## Change in volume per atom, distance to the site's neighbours and substitution energy for a set of point defects in crystals that contain silicon

This table contains 6 point defects in crystals that contain silicon and their change in volume per atom, distance to the site's neighbours and substitution energy, each calculated with PBE in SIESTA.

| crystal | crystal structure | defect | change in volume (%) | mean distance to neighbours (Å) | substitution energy (eV) |
|---|---|---|---|---|---|
| Si6SnC | R3m | Al-doped, cell of 32 atoms | 4.3 | 2.548 | -1.7 |
| Mg4SiGeO8 | P3m1 | Sb-doped, cell of 28 atoms | 6.7 | 2.378 | 5.4 |
| SiBi12O20 | I23 | H-doped, cell of 33 atoms | -0.8 | 2.237 | 3.8 |
| Si | diamond | B-doped, cell of 32 atoms | -2.9 | 2.092 | 0.7 |
| SiO2 | C2 | Ag-doped, cell of 24 atoms | -3.5 | 2.058 | 11.1 |
| TiSi2O6 | C2 | Ag-doped, cell of 36 atoms | 0.8 | 2.014 | 12.9 |

Crystals with a higher substitution energy tend to have a smaller distance to the site's neighbours. Sb-doped Mg4SiGeO8 and B-doped Si run against this tendency: Sb-doped Mg4SiGeO8 has the higher substitution energy (5.4 eV against 0.7 eV), yet its distance to the site's neighbours is larger (2.378 Å against 2.092 Å). At 12.9 eV, the substitution energy of Ag-doped TiSi2O6 is the highest in the set. That of Al-doped Si6SnC, -1.7 eV, is the lowest.

Only neutral defects are treated, and atoms removed or added are taken from or given to the pure elements.